The change in volume per atom, distance to the site's neighbours and substitution energy of 15 point defects in crystals that contain nitrogen were calculated with PET-MAD-S 1.6. The program was UPET. The results are in the table.

```
crystal    crystal structure                                                               defect  change in volume (%)  mean distance to neighbours (Å)  substitution energy (eV)
In3P2N                  P3m1                                           Si-doped, cell of 24 atoms                  4.45                             2.56                      0.25
AlN                 P6_3/mmc                                           Ga-doped, cell of 32 atoms                  0.76                             2.02                      2.34
Cu4SnN4                P-43m                                            S-doped, cell of 36 atoms                  2.63                             2.32                     −1.92
HfTi2CN2                Imm2                                           Pb-doped, cell of 30 atoms                  3.81                             2.35                      7.78
TiMoN2              P6_3/mmc                                            W-doped, cell of 32 atoms                 −0.11                             2.17                      0.30
ZrN                NiAs type  B-doped, +0.8% biaxial strain in the (0001) plane, cell of 36 atoms                  0.19                             2.34                      3.03
Hf2Ta2CN3              P-6m2                                           Zr-doped, cell of 32 atoms                  0.23                             2.30                     −0.12
V2CN                  P4/mmm                                            P-doped, cell of 32 atoms                  3.70                             2.28                      1.40
Sc6In2CN               Fm-3m                                           Cd-doped, cell of 40 atoms                 −0.07                             3.16                      0.84
Ti2Nb2CN3             I4/mmm                                           Pb-doped, cell of 32 atoms                  2.77                             2.29                      7.07
YSc2N3                  Immm                                           Al-doped, cell of 30 atoms                 −1.29                             2.21                      2.59
ScAlN2                  R-3m   Hf-doped, +2% biaxial strain in the (0001) plane, cell of 32 atoms                  0.34                             2.19                      0.24
WMo3N4                 P-3m1                                           Nb-doped, cell of 32 atoms                  0.44                             2.23                     −1.93
WN                   WC type                                            Y-doped, cell of 36 atoms                  2.18                             2.33                     −2.92
YSc2InN4               I-4m2                                           Zn-doped, cell of 32 atoms                 −1.13                             2.35                      0.74
```

Pb-doped HfTi2CN2 has the highest substitution energy in the table, 7.78 eV. The lowest substitution energy belongs to Y-doped WN, with −2.92 eV. In this table, knowing the distance to the site's neighbours does not tell us much about the substitution energy. The defect energies are for neutral defects. Atoms that are added or removed are exchanged with the pure elements.